Densities of states near the Fermi level for a set of crystals of space group Pm

The table below lists the densities of states near the Fermi level of 9 crystals of space group Pm, as calculated with PBEsol in GPAW 26.7.0 with local orbitals. The column of mean atomic masses is derived from the formulas and not from the calculations.

| crystal | mean atomic mass (u) | DOS within 0.2 eV of the Fermi level (states/eV per atom) |
|---|---|---|
| PdPt2IrSi4 | 100.1 | 0.238 |
| Cu3Ag3Sn2 | 94.0 | 0.286 |
| Ag3Au3Sn2 | 144.0 | 0.294 |
| SnGeSiC | 57.9 | 0.304 |
| CuAg4AuSn4 | 116.7 | 0.320 |
| In3Pt3Sn2 | 145.9 | 0.330 |
| Cd3Pt3Sn2 | 145.0 | 0.330 |
| Hg3Pt3Sn2 | 178.1 | 0.337 |
| Ga2Tl2Bi3Sb | 162.1 | 0.478 |

The density of states near the Fermi level ranges from 0.238 states/eV per atom for PdPt2IrSi4 to 0.478 states/eV per atom for Ga2Tl2Bi3Sb. In most cases, the crystals whose density of states near the Fermi level is higher are also those whose mean atomic mass is higher. One exception is SnGeSiC. Its density of states near the Fermi level of 0.304 states/eV per atom exceeds the 0.238 states/eV per atom of PdPt2IrSi4, while its mean atomic mass, at 57.9 u, is lower than that of PdPt2IrSi4, at 100.1 u.